**Crystals that contain phosphorus, with calculated transverse speed of sound, band gap, longitudinal speed of sound and Young's modulus**

Below are 11 crystals that contain phosphorus. For each, the table gives transverse speed of sound, band gap, longitudinal speed of sound and Young's modulus as calculated with PBEsol in VASP 6.6.1.

```
crystal       structure  transverse speed of sound (km/s)  band gap (eV)  longitudinal speed of sound (km/s)  Young's modulus (GPa)
Sr3PCl3           Pm-3m                              2.74           1.47                                 4.7                     58
K4Mg4Sb3P          I4mm                              2.29           1.27                                 3.9                     39
Mg2SiPbP4           I-4                              2.71           0.85                                 5.2                     70
GaIn3P4           P-43m                              2.79           0.77                                 5.1                     93
B3P2N              P3m1                              7.06           0.66                                11.4                    367
NaZnP      half-Heusler                              2.35           0.62                                 4.8                     53
Al3Sb2P            P3m1                              2.92           0.27                                 5.2                     82
AlB3P4             Amm2                              5.96           0.26                                 9.8                    237
HfTiPC           P4/mmm                              3.89           0.00                                 6.6                    297
Sr2NiCuP2         P-6m2                              3.08           0.00                                 5.3                    120
VP            NiAs type                              4.65           0.00                                 8.0                    285
```

The longitudinal speed of sound is almost equal for Mg2SiPbP4 (5.2 km/s) and Sr2NiCuP2 (5.3 km/s). The band gap is not: 0.85 eV against 0.00 eV. A higher longitudinal speed of sound mostly goes with a smaller band gap in this table. An example that breaks the trend is B3P2N, whose longitudinal speed of sound of 11.4 km/s is higher than the 5.3 km/s of Sr2NiCuP2, but whose band gap of 0.66 eV is larger than the 0.00 eV of Sr2NiCuP2.